Mean nearest-neighbour distance and net spin moment per atom in a set of sheets that contain vanadium

Calculations with rev-vdW-DF2 in VASP 6.6.1 provide the mean nearest-neighbour distance and net spin moment per atom of 9 sheets that contain vanadium, which are given in the table below.

```
crystal                       form  mean nearest-neighbour distance (Å)  net moment per atom (μB)
VSnSe2S2              single layer                                 2.45                      0.12
VTeSe                     2 layers                                 2.56                      0.29
V3Te3Se2S             single layer                                 2.53                      0.28
VAgP2Se6                  2 layers                                 2.32                      0.20
VCrCl6                    2 layers                                 2.35                      0.62
VTe2       turned 180°, Te over Te                                 2.71                      0.32
VFeBr6                single layer                                 2.51                      0.77
HfVSe4                single layer                                 2.56                      0.19
VFe2Se4               single layer                                 2.46                      0.89
```

Knowing the mean nearest-neighbour distance of a crystal in this table does not allow a reliable estimate of its net spin moment per atom. Of the crystals in the table, 6 contain selenium. Their mean net spin moment per atom is 0.33 μB, and that of the others 0.57 μB. Of the crystals listed, VFe2Se4 has the largest net spin moment per atom, 0.89 μB, and VSnSe2S2 the smallest, 0.12 μB.